Computed values for point defects in crystals that contain bismuth: change in volume per atom and distance to the site's neighbours

For 18 point defects in crystals that contain bismuth, the change in volume per atom and distance to the site's neighbours were calculated with PET-OMat-S, using UPET, and are collected in the table below.

\begin{tabular}{lrrrr}
\hline
crystal & crystal structure & defect & change in volume (\%) & mean distance to neighbours (Å) \\
\hline
LuBi & rock salt & 12.5\% Si & -3.0 & 2.916 \\
Al2In2BiP3 & Pm & Si-doped, cell of 32 atoms & -2.3 & 2.489 \\
Sr2Ca2BiSbO & I4mm & P-doped, cell of 35 atoms & -2.0 & 3.277 \\
Sc2BiP & P6\_3/mmc & As-doped, cell of 32 atoms & -1.5 & 2.872 \\
LiBi & P4/mmm & Sb-doped, cell of 32 atoms & -0.7 & 3.201 \\
GdBi2IO4 & P4/mmm & Y-doped, cell of 32 atoms & -0.4 & 2.408 \\
CaMnBiAs & I4/mmm & Fe-doped, +3\% biaxial strain in the (001) plane, cell of 40 atoms & -0.2 & 2.450 \\
Th5Bi3 & P6\_3/mcm & 8.33\% Sn & -0.2 & 3.450 \\
La4Bi3 & I-43d & 16.7\% Mg & 0.1 & 3.476 \\
Ti4Bi2O11 & C2/m & Cd-doped, cell of 51 atoms & 0.2 & 2.364 \\
BaLiBi & P-62m & 11.1\% Cd & 0.2 & 3.637 \\
GaBi & P4/nmm & 25\% Cd & 0.5 & 3.238 \\
AlGaBiSb & P3m1 & Pb-doped, +0.75\% biaxial strain in the (0001) plane, cell of 36 atoms & 1.0 & 3.002 \\
CuBiTeO & P4/nmm & 12.5\% N & 1.1 & 2.300 \\
In2Ni6BiSb & Pmm2 & 8.33\% Mn & 1.5 & 2.655 \\
HfCoBi & half-Heusler & Ru-doped, cell of 24 atoms & 1.8 & 2.725 \\
Li2Mg2BiAs & P-4m2 & In-doped, cell of 24 atoms & 1.9 & 3.136 \\
LaFe2BiO6 & R3 & Cd-doped, cell of 30 atoms & 4.2 & 2.289 \\
\hline
\end{tabular}

Sorting the crystals by change in volume per atom leaves the distance to the site's neighbours without any clear order, so the two appear unrelated in this set. Among the crystals, 3 contain lithium. Their mean distance to the site's neighbours is 3.325 Å, while the other crystals have a mean of 2.794 Å. Of the crystals in the table, BaLiBi with 11.1% Cd has the largest distance to the site's neighbours (3.637 Å) and Cd-doped LaFe2BiO6 has the smallest distance to the site's neighbours (2.289 Å).